Calculated density of states near the Fermi level and work function of films that contain hafnium

The table lists the density of states near the Fermi level and work function of 10 films that contain hafnium. We calculate all values with PBE in VASP.

| crystal | crystal structure | film | DOS within 0.2 eV of the Fermi level (states/eV per atom) | work function (eV) |
|---|---|---|---|---|
| ZrHf3(10-10) | – | 11 Å, Zr at the surface | 1.34 | 3.691 |
| Hf4CuAu(100) | C2/m | 17.2 Å | 1.20 | 3.921 |
| HfGaRh(10-10) | P-62m | 6.3 Å | 1.08 | 4.090 |
| HfTaSi(110) | Fmmm | 6.7 Å | 1.00 | 3.671 |
| HfTi2Ni3(100) | – | 8 Å, Hf at the surface | 0.82 | 2.951 |
| ZrHf2Ta3N6(10-10) | P-62m | 4.6 Å | 0.73 | 3.923 |
| HfSi(001) | Pnma | 10.5 Å | 0.62 | 4.038 |
| ZrHfSi2(100) | P2_1/m | 10.6 Å | 0.52 | 3.623 |
| HfTaC2(11-20) | R-3m | 4.8 Å | 0.51 | 3.851 |
| Hf3NbC4(11-20) | R-3m | 4.9 Å | 0.44 | 3.703 |

No systematic connection between work function and density of states near the Fermi level appears in these data. The density of states near the Fermi level separates ZrHf3(10-10) (1.34 states/eV per atom) from Hf3NbC4(11-20) (0.44 states/eV per atom), even though their work function nearly matches (3.691 eV and 3.703 eV).